### Density, volume per atom and minimum direct gap of crystals of two elements

Below are the density, volume per atom and minimum direct gap of 9 crystals of two elements. They were calculated with VASP 6.6.1, using PBEsol.

| crystal | structure | density (g/cm³) | volume per atom (Å³) | minimum direct gap (eV) |
|---|---|---|---|---|
| B2O3 | Cmc2_1 | 3.08 | 7.512 | 8.7 |
| SrC2 | P-1 | 3.32 | 18.611 | 2.6 |
| HfO2 | P3_121 | 4.79 | 24.309 | 4.6 |
| KI | Cmcm | 3.41 | 40.364 | 3.7 |
| CdAs2 | I4_122 | 5.88 | 24.668 | 0.8 |
| SiO2 | P2_13 | 2.16 | 15.411 | 5.7 |
| CO2 | Fddd | 3.00 | 8.133 | 5.4 |
| Li3N | ReO3 type | 1.01 | 14.335 | 1.7 |
| BaH2 | fluorite | 3.75 | 20.570 | 1.7 |

Crystals with a higher density mostly had a larger volume per atom as well. Against this tendency, the volume per atom of B2O3 (7.512 Å³) was smaller than that of SiO2 (15.411 Å³), even though its density was higher (3.08 g/cm³ against 2.16 g/cm³). The density of each crystal followed from its mean atomic mass in u divided by its volume per atom in Å³, times 1.6605 for a result in g/cm³.